For 8 crystals of space group P2 that contain silicon, the density, lattice parameter b, formation energy and lattice parameter c given here were obtained from SCAN calculations carried out with VASP.

| crystal | density (g/cm³) | b (Å) | formation energy (eV/atom) | c (Å) |
|---|---|---|---|---|
| ZrTaMoSi6 | 6.78 | 6.569 | -0.4211 | 4.801 |
| ZrTaNbSi6 | 6.55 | 6.651 | -0.4766 | 4.834 |
| ZrTaVSi6 | 6.29 | 6.556 | -0.4119 | 4.784 |
| TiTaVSi6 | 6.09 | 6.457 | -0.4546 | 4.682 |
| ZrTiTaSi6 | 6.04 | 6.653 | -0.4627 | 4.819 |
| SiGePbO6 | 4.24 | 6.002 | -1.7029 | 5.511 |
| HfSiGeO6 | 3.87 | 6.085 | -2.7669 | 5.595 |
| ZrSiGeO6 | 2.91 | 6.129 | -2.7351 | 5.651 |

There is a general tendency for the formation energy to be lower in crystals whose lattice parameter c is larger. This is not without exceptions. ZrTaMoSi6, whose lattice parameter c of 4.801 Å is larger than that of TiTaVSi6 (4.682 Å), has a formation energy of -0.4211 eV/atom, which is higher than the -0.4546 eV/atom of TiTaVSi6. Of all the crystals in the table, ZrSiGeO6 shows the largest lattice parameter c (5.651 Å) and TiTaVSi6 the smallest (4.682 Å).